Calculated values of the ionisation energy, electron affinity and minimum direct gap for 17 films with (110) faces are summarized below. The calculations used r2SCAN as implemented in VASP. All structures used here were relaxed beforehand with PBE.

\begin{tabular}{lrrrrr}
\hline
crystal & crystal structure & film & ionisation energy (eV) & electron affinity (eV) & minimum direct gap (eV) \\
\hline
K2SiF6(110) & – & 12 Å, F at the surface & 8.79 & 1.0 & 7.8 \\
SiO2(110) & – & 12 Å, O at the surface & 8.45 & 4.2 & 4.3 \\
BN(110) & zinc blende & 5.1 Å & 6.75 & 3.6 & 4.0 \\
CdS(110) & zinc blende & 18.7 Å & 6.26 & 4.5 & 1.7 \\
AlP(110) & zinc blende & 5.8 Å & 5.79 & 5.1 & 0.8 \\
CdPdO2(110) & Pmna & 3.5 Å & 5.64 & 4.8 & 1.0 \\
InP(110) & zinc blende & 4.2 Å & 5.63 & 3.5 & 2.2 \\
GaP(110) & zinc blende & 9.7 Å & 5.58 & 4.3 & 2.0 \\
CdTe(110) & – & 12 Å, Te at the surface & 5.55 & 3.9 & 1.6 \\
SiC(110) & zinc blende & 14.0 Å, H-capped & 5.26 & 3.2 & 2.1 \\
InAs(110) & zinc blende & 13.1 Å & 5.11 & 4.3 & 0.8 \\
PbS(110) & rock salt & 4.2 Å & 5.04 & 3.0 & 2.2 \\
Si(110) & diamond & 13.6 Å, H-capped & 4.82 & 3.7 & 1.2 \\
InSb(110) & zinc blende & 7.0 Å & 4.81 & 4.3 & 1.0 \\
AlN(110) & rock salt & 12.9 Å & 4.75 & 3.2 & 1.5 \\
BaS(110) & rock salt & 9.1 Å & 4.06 & 1.5 & 2.6 \\
CaO(110) & rock salt & 10.2 Å & 3.79 & 1.1 & 2.7 \\
\hline
\end{tabular}

Taking only the 4 crystals that contain silicon, the mean minimum direct gap comes to 3.9 eV. Over all other entries it is 1.9 eV. The electron affinity and the minimum direct gap broadly move in opposite directions: a larger electron affinity usually goes with a smaller minimum direct gap. Compared with SiC(110), SiO2(110) has a larger electron affinity (4.2 eV versus 3.2 eV) but a minimum direct gap that is larger (4.3 eV versus 2.1 eV), contrary to the general tendency.